The defect formation energy and outward shift of the neighbours shown in the table for 19 point defects in crystals that contain carbon are not measured but computed, using PET-OMAD-S as implemented in UPET.

| crystal | crystal structure | defect | defect formation energy (eV) | mean outward shift of neighbours (Å) |
|---|---|---|---|---|
| HfTa2C3 | I4/mmm | Hf-on-Ta antisite, cell of 30 atoms | −0.87 | 0.03 |
| Si4Ge2SnC3 | R3m | C-on-Ge antisite (3-fold site), cell of 30 atoms | −0.52 | −0.35 |
| HfTiC2 | R-3m | Ti-on-Hf antisite, cell of 28 atoms | 0.23 | −0.05 |
| NbAlSiC | R3m | Si-on-Al antisite, cell of 28 atoms | 0.41 | −0.07 |
| Si4GeC3 | P-43m | Si-on-C antisite, cell of 32 atoms | 0.57 | 0.31 |
| Si7C | P-4m2 | C vacancy, cell of 31 atoms | 0.70 | 0.00 |
| ScTaC2 | Pmmn | C vacancy (next to 4 Sc and 2 Ta), cell of 31 atoms | 0.80 | 0.08 |
| Ti3CN2 | P-3m1 | C vacancy, cell of 23 atoms | 1.20 | 0.07 |
| Nb10Si6C | P-31m | Nb vacancy (site 2 of 3), cell of 33 atoms | 1.79 | −0.09 |
| TiSiC2 | P6_3mc | Si-on-C antisite (next to 3 Si and 1 Ti), cell of 32 atoms | 1.99 | 0.33 |
| TaSi3C4 | P3m1 | Ta-on-Si antisite (site 1 of 3), cell of 32 atoms | 2.16 | 0.11 |
| TaNbCN | R3m | Ta vacancy, cell of 27 atoms | 2.54 | 0.04 |
| Hf5Al2C3 | R-3m | C-on-Al antisite, cell of 30 atoms | 2.76 | −0.03 |
| WSiC2 | R3m | C-on-Si antisite, cell of 28 atoms | 2.86 | −0.28 |
| MoSiC2 | P3m1 | Mo vacancy (site 2 of 2), cell of 31 atoms | 3.52 | 0.10 |
| HfTiCN | P4/mmm | N vacancy, +0.5% biaxial strain in the (001) plane, cell of 31 atoms | 4.05 | 0.06 |
| TaVC2 | R-3m | Ta vacancy, cell of 27 atoms | 4.32 | −0.02 |
| Ta2C | CdI2 type | Ta vacancy, cell of 26 atoms | 4.66 | 0.05 |
| HfTi3C2N2 | Pmmm | Hf vacancy, cell of 31 atoms | 6.82 | 0.02 |

In this table, the outward shift of the neighbours and the defect formation energy show no clear relation to each other. These are neutral defects, and their energies are stated for the exchange of atoms with the pure elements.